Computed change in volume per atom and distance to the site's neighbours for selenium-doped crystals

We calculate the change in volume per atom and distance to the site's neighbours of 18 selenium-doped crystals with PBEsol, using VASP 6.6.1, and collect the values in the table below.

```
crystal	crystal structure	defect	change in volume (%)	mean distance to neighbours (Å)
Au2P3	C2/m	Se-doped, cell of 30 atoms	1.44	2.3896
ZrHf2TiN4	I4/mmm	Se-doped, cell of 32 atoms	4.39	2.4864
Hf4C3N	Pm-3m	Se-doped, cell of 32 atoms	3.60	2.4887
Al2GaInP4	R3m	Se-doped, cell of 32 atoms	0.79	2.5364
Ba2Zr6BCl17	I4/m	Se-doped, cell of 26 atoms	0.73	2.5964
Cd2HgS3	P3m1	Se-doped, cell of 36 atoms	0.75	2.6253
AgBr	rock salt	Se-doped, cell of 32 atoms	0.01	2.6293
Al3In2As5	Imm2	Se-doped, cell of 30 atoms	0.80	2.6454
GaInS3	R32	Se-doped, cell of 30 atoms	0.90	2.6477
GaInAsP	P3m1	Se-doped, cell of 32 atoms	0.71	2.6498
HgCdTe2	P-4m2	Se-doped, cell of 32 atoms	-1.13	2.6809
AgI	I4/mmm	Se-doped, −0.8% biaxial strain in the (001) plane, cell of 32 atoms	-1.12	2.7289
In5As4P	R3m	Se-doped, cell of 30 atoms	1.04	2.7410
YNiBi	half-Heusler	Se-doped, cell of 24 atoms	-1.47	2.7414
Ag2Te	P2_1/c	Se-doped, cell of 24 atoms	-1.40	2.8416
PbS	rock salt	Se-doped, cell of 32 atoms	0.67	3.0034
SnTe	rock salt	Se-doped, cell of 32 atoms	-0.93	3.0520
RbSn2AsBr2	P-6m2	Se-doped, cell of 24 atoms	-1.10	3.2097
```

Of all entries, Se-doped RbSn2AsBr2 reaches the largest distance to the site's neighbours (3.2097 Å), while Se-doped Au2P3 shows the smallest (2.3896 Å). Where the change in volume per atom is larger, the distance to the site's neighbours is mostly smaller. Counter to this tendency, the distance to the site's neighbours of Se-doped In5As4P (2.7410 Å) is larger than that of Se-doped AgBr (2.6293 Å), even though the change in volume per atom of Se-doped In5As4P is larger (1.04 % vs 0.01 %). The 3 crystals that contain tellurium have a mean distance to the site's neighbours of 2.8582 Å, the others a mean of 2.6746 Å.